Calculated minimum direct gaps of crystals of four elements

Calculations with HSE03 in VASP give the minimum direct gaps listed below for 10 crystals of four elements. Prior to the calculations, each crystal structure had been relaxed with PBE. The mean atomic mass is given by the formula of each crystal and does not come from the calculations.

```
crystal     structure  minimum direct gap (eV)  mean atomic mass (u)
NaLiCl2O8        Amm2                     7.38                    19
SrTiAl2O6       I-42m                     2.73                    29
BaSrTi2O6       Fm-3m                     2.90                    42
BaSrTi2O6          Pm                     3.85                    42
Zr2HfSnO8       P-4m2                     3.54                    51
Mg2Cd2SeS3       Cmmm                     0.80                    56
Cs2AlCuBr6      Fm-3m                     1.30                    84
CaLa4HgSe8        I-4                     1.00                   102
SrLa4HgSe8        I-4                     0.97                   105
MgHgTeSe          R3m                     0.51                   108
```

The minimum direct gap is largest for NaLiCl2O8, at 7.38 eV, and smallest for MgHgTeSe, at 0.51 eV. On the whole, a larger minimum direct gap goes together with a lower mean atomic mass in this table. An exception is found in Zr2HfSnO8 and SrTiAl2O6: although the minimum direct gap of Zr2HfSnO8 is larger (3.54 eV against 2.73 eV), its mean atomic mass is higher than that of SrTiAl2O6 (51 u against 29 u). The 5 crystals that contain oxygen have a mean minimum direct gap of 4.08 eV, while the others have a mean of 0.92 eV.